## Point defects in crystals that contain tin: calculated density of states near the Fermi level and distance to the site's neighbours

Calculated values of the density of states near the Fermi level and distance to the site's neighbours are presented for 7 point defects in crystals that contain tin. The calculations were carried out with CP2K 2026.2 at the LDA level.

| crystal | crystal structure | defect | DOS within 0.4 eV of the Fermi level (states/eV per atom) | mean distance to neighbours (Å) |
|---|---|---|---|---|
| Si3Ge5Sn3C | P3m1 | 20% Al | 0.17 | 2.4971 |
| ZrSnSe2S2 | – | 25% Al, sheet | 0.33 | 2.5172 |
| SnO | – | 25% F, sheet | 0.39 | 2.3500 |
| SiGeSn2 | R3m | 14.3% In | 0.14 | 2.6588 |
| Si4GeSn3 | R3m | 6.25% Al | 0.11 | 2.5729 |
| SnTeS | P3m1 | 8.33% Ga | 0.32 | 2.8378 |
| Ge2Sn3 | Cm | 8.33% Si | 0.42 | 2.9304 |

Of the crystals considered, Ge2Sn3 with 8.33% Si has the largest distance to the site's neighbours, at 2.9304 Å, whereas SnO with 25% F has the smallest, at 2.3500 Å. Comparison of the density of states near the Fermi level with the distance to the site's neighbours reveals no consistent trend across these crystals.